## Minimum direct gap, electron affinity and ionisation energy for a set of films that contain calcium

Calculated minimum direct gap, electron affinity and ionisation energy are tabulated for 6 films that contain calcium. Calculations were done with LDA in CP2K. Structures were relaxed beforehand with r2SCAN, not with the method used here.

| crystal | crystal structure | film | minimum direct gap (eV) | electron affinity (eV) | ionisation energy (eV) |
|---|---|---|---|---|---|
| CaTiO3(001) | Pnma | 10.7 Å | 2.58 | 3.876 | 6.460 |
| CaZn2Sb2(10-11) | P-3m1 | 10.2 Å | 0.66 | 3.876 | 4.203 |
| CaZrNi2Sb2(11-20) | R3m | 4.3 Å | 0.43 | 3.322 | 3.737 |
| CsCaBr3(10-10) | P6_3/mmc | 6.7 Å | 4.30 | 2.101 | 6.397 |
| CaMoO4(001) | I4_1/a | 5.7 Å | 3.54 | 4.123 | 7.663 |
| CaSe(001) | rock salt | 8.8 Å | 2.17 | 2.893 | 5.066 |

Of all entries, CaMoO4(001) has the highest ionisation energy (7.663 eV) and CaZrNi2Sb2(11-20) the lowest (3.737 eV). Where the minimum direct gap is larger, the ionisation energy is usually higher as well. Against this trend, the ionisation energy of CsCaBr3(10-10) (6.397 eV) is lower than that of CaTiO3(001) (6.460 eV), even though the minimum direct gap of CsCaBr3(10-10) (4.30 eV) is larger than that of CaTiO3(001) (2.58 eV).